### Volume per atom and density for a set of crystals that contain silicon

For 17 crystals that contain silicon, volume per atom and density were calculated with the unnamed plane-wave code at the PBE level, and the results are collected below. The column of mean atomic masses follows from each formula and needs no calculation.

```
crystal                   volume per atom (Å³)  density (g/cm³)  mean atomic mass (u)
SiSn4 (I4/m)                              26.2              6.4                   101
SiO (P6_3/mmc)                            17.3              2.1                    22
Si2C3 (I4/mmm)                             8.5              3.6                    18
Si2Sn (I4/mmm)                            21.1              4.6                    58
Si5As3 (Im-3m)                            16.5              4.6                    46
Ba3Si (Cu3Au type)                        39.1              4.7                   110
Si3P (P4/mmm)                             14.5              3.3                    29
Si4S (R-3m)                               21.5              2.2                    29
SiF5 (I4/m)                               14.9              2.3                    21
SiC (Cm)                                  10.5              3.2                    20
Zr2Si (antifluorite)                      21.6              5.4                    70
WSiB3 (cubic perovskite)                  11.2              7.2                    49
Y2SiSe (P4mm)                             23.6              5.0                    71
Zr3SiO (Pm-3m)                            17.0              6.2                    64
Si5C (P6/mmm)                             13.4              3.2                    25
ZrTiSi4 (F222)                            15.5              4.5                    42
MoSi2 (Pmmm)                              24.0              3.5                    51
```

For density, the range runs from 2.1 g/cm³ for SiO up to 7.2 g/cm³ for WSiB3. Where the density is higher, the mean atomic mass is usually higher too.

Against this trend, Si2C3 has a higher density than Si4S (3.6 g/cm³ and 2.2 g/cm³), but its mean atomic mass of 18 u is lower than the 29 u of Si4S. Although its atoms are heavier, Si4S is the less dense of the two, because they take up more room: 21.5 Å³ per atom against 8.5 Å³ for Si2C3. Density is mean atomic mass over volume per atom, so this accounts for the difference. For the rest of the table the mean density is 4.0 g/cm³, whereas the 3 crystals that contain zirconium average 5.4 g/cm³.